### Density, mean nearest-neighbour distance and density of states near the Fermi level across crystals of space group I4/mmm

The following table covers 9 crystals of space group I4/mmm and gives their density, mean nearest-neighbour distance and density of states near the Fermi level as calculated with SG4 in VASP.

| crystal | density (g/cm³) | mean nearest-neighbour distance (Å) | DOS within 0.2 eV of the Fermi level (states/eV per atom) |
|---|---|---|---|
| Nb3Au4 | 14.8 | 2.8195 | 0.748 |
| Nb3Ag4 | 9.8 | 2.7770 | 0.652 |
| Nb2W | 12.2 | 2.7730 | 0.946 |
| Nb3Pt4 | 15.5 | 2.7133 | 0.634 |
| Nb3Pd4 | 10.5 | 2.7050 | 0.825 |
| Nb3Ni4 | 9.0 | 2.5699 | 0.692 |
| SrNi2Ge2 | 6.7 | 2.5316 | 0.643 |
| Hf4CN2 | 13.5 | 2.2240 | 0.456 |
| Ti4CN2 | 5.1 | 2.0659 | 0.586 |

A larger mean nearest-neighbour distance usually goes with a higher density of states near the Fermi level in this set. Compare Nb3Ag4 and Nb3Pd4. The mean nearest-neighbour distance of Nb3Ag4 is larger, 2.7770 Å against 2.7050 Å, yet its density of states near the Fermi level of 0.652 states/eV per atom is lower than the 0.825 states/eV per atom of Nb3Pd4. The mean nearest-neighbour distance increases step by step along Nb3Ni4 2.5699 Å, Nb3Pd4 2.7050 Å, Nb3Pt4 2.7133 Å, where only one element moves down its group.